What follows is a table of 12 crystals that contain oxygen with their density and minimum direct gap, each value calculated with r2SCAN in VASP.

| crystal | structure | density (g/cm³) | minimum direct gap (eV) |
|---|---|---|---|
| SiO2 | I-42d | 2.212 | 6.53 |
| KInO2 | R-3m | 4.555 | 1.36 |
| ZnSiO3 | R3m | 5.002 | 3.17 |
| Zr3N2O3 | Cmc2_1 | 5.044 | 3.29 |
| K2NbSbO6 | Fm-3m | 5.060 | 2.88 |
| LaMgNO | P4/mmm | 5.239 | 1.14 |
| SrZrO3 | cubic perovskite | 5.269 | 4.20 |
| SrTi2SnO6 | Amm2 | 5.349 | 2.17 |
| La3AlO6 | Amm2 | 6.105 | 3.48 |
| Ba3SnO4 | Amm2 | 6.106 | 2.77 |
| AlInO3 | R3c | 6.193 | 3.10 |
| LuTaO4 | Cmmm | 9.192 | 3.16 |

The largest minimum direct gap belongs to SiO2 and the smallest minimum direct gap belongs to LaMgNO, with values of 6.53 eV and 1.14 eV. In this set of crystals, knowing the density tells you little about the minimum direct gap. With a density of 5.239 g/cm³, LaMgNO is almost level with SrZrO3 at 5.269 g/cm³, but the minimum direct gap is 1.14 eV for LaMgNO and 4.20 eV for SrZrO3.